For 10 films that contain sulfur, GPAW calculations at the PBE0@PBE level give the ionisation energy, minimum direct gap and electron affinity shown below. The structures used here were relaxed with PBEsol in advance.

| crystal | crystal structure | film | ionisation energy (eV) | minimum direct gap (eV) | electron affinity (eV) |
|---|---|---|---|---|---|
| ZnS(110) | zinc blende | 7.6 Å | 7.3 | 4.42 | 2.9 |
| BeCdSeS(11-20) | R3m | 3.9 Å | 7.3 | 4.50 | 2.8 |
| MgZn2SeS2(11-20) | P3m1 | 7.8 Å | 7.2 | 4.31 | 2.9 |
| Cd2SeS(11-20) | P3m1 | 8.4 Å | 7.0 | 3.29 | 3.7 |
| Li3PS4(100) | I-42m | 11.1 Å | 6.8 | 4.24 | 2.6 |
| BaCSNCl(010) | P2_1/m | 9.1 Å | 6.8 | 6.02 | 0.8 |
| HfSO(001) | P2_13 | 5.6 Å | 6.7 | 4.59 | 2.3 |
| Zn3Hg2TeS4(11-20) | – | 8 Å, Te at the surface | 6.5 | 3.08 | 3.4 |
| BiSbTe2S(010) | Pm | 14.7 Å | 5.4 | 1.58 | 3.9 |
| Sr2SO(11-20) | R-3m | 3.9 Å | 5.3 | 4.05 | 1.4 |

A larger minimum direct gap tends to go with a smaller electron affinity. Against this tendency, the minimum direct gap of ZnS(110) exceeds that of Sr2SO(11-20) (4.42 eV against 4.05 eV), while its electron affinity is larger: 2.9 eV against 1.4 eV. The minimum direct gap is largest for BaCSNCl(010), at 6.02 eV, and smallest for BiSbTe2S(010), at 1.58 eV.